# Worked example: band gaps of crystals that contain fluorine

We start from a table of 12 crystals that contain fluorine. The columns give the band gaps, which were obtained from LDA calculations run in GPAW. A relaxation with PBE provided the crystal structures for these calculations. The mean atomic mass is not a result of the calculations. It follows directly from the chemical formula.

```
crystal           mean atomic mass (u)  band gap (eV)
CaLiAlF6 (P-31c)                    21          7.302
AlF3 (ReO3 type)                    21          7.086
RbBe2BO3F2 (R32)                    22          5.588
BaClF (P4/nmm)                      64          5.174
Rb2SnF6 (P-3)                       45          4.946
NaInF4 (R-3m)                       36          3.745
Cs2CdClF3 (Immm)                    67          3.219
SnF2 (fluorite)                     52          3.197
InTlBi2F8 (Cm)                      74          3.191
ZrPb3F10 (Pmmm)                     64          3.015
SnF2 (rutile)                       52          2.583
Ta3O7F (Cmmm)                       61          2.112
```

Reading down the band gap column, CaLiAlF6 has the largest value at 7.302 eV, and Ta3O7F has the smallest at 2.112 eV. Here the two properties run against each other: where the mean atomic mass is higher, the band gap is usually smaller. Compare Cs2CdClF3 and SnF2 (rutile). Cs2CdClF3 has the higher mean atomic mass, 67 u against 52 u. But its band gap, 3.219 eV, is larger than the 2.583 eV of SnF2 (rutile). Calculations like these do not show whether all of these crystals can be made, and some of them exist only on paper.